This section reports calculated net spin moment per atom, work function and density of states near the Fermi level for 10 films with (001) faces that contain oxygen. All values were obtained with LDA as implemented in SIESTA. The atomic positions and cell parameters were fixed at the result of a preceding relaxation with PBEsol.

```
crystal       crystal structure                     film  net moment per atom (μB)  work function (eV)  DOS within 0.2 eV of the Fermi level (states/eV per atom)
CrO2(001)              P4_2/mnm                    7.2 Å                      0.65                6.23                                                       0.22
BaSrVO4(001)                  –  13 Å, Ba at the surface                      0.11                0.85                                                       0.32
Sr2VO4(001)                   –  13 Å, Sr at the surface                      0.11                1.64                                                       0.36
SrVPbO4(001)                  –  13 Å, Pb at the surface                      0.11                2.89                                                       0.39
SrCaVO4(001)                  –  13 Å, Ca at the surface                      0.10                2.46                                                       0.40
VO2(001)                 rutile                    5.6 Å                      0.32                4.91                                                       0.54
SrNiO2(001)                Cmcm                    3.7 Å                      0.25                3.24                                                       0.95
MgCo2O3(001)                  –  12 Å, Mg at the surface                      0.96                3.16                                                       1.22
MnCo2O3(001)                  –  12 Å, Mn at the surface                      1.61                3.84                                                       1.38
CoO(001)                      –  12 Å, Co at the surface                      1.38                4.88                                                       1.75
```

A larger work function mostly goes together with a larger net spin moment per atom in this table. The tendency does not hold for CrO2(001) and MnCo2O3(001): with 6.23 eV the work function of CrO2(001) is larger than the 3.84 eV of MnCo2O3(001), while the net spin moment per atom of CrO2(001), 0.65 μB, is smaller than that of MnCo2O3(001), 1.61 μB. The net spin moment per atom ranges from 0.10 μB for SrCaVO4(001) to 1.61 μB for MnCo2O3(001). VO2(001) and CoO(001) have nearly the same work function (4.91 eV and 4.88 eV), yet their net spin moments per atom differ clearly, at 0.32 μB and 1.38 μB. Averaged over the 3 crystals that contain cobalt, the net spin moment per atom is 1.32 μB. For the others, the average is 0.24 μB.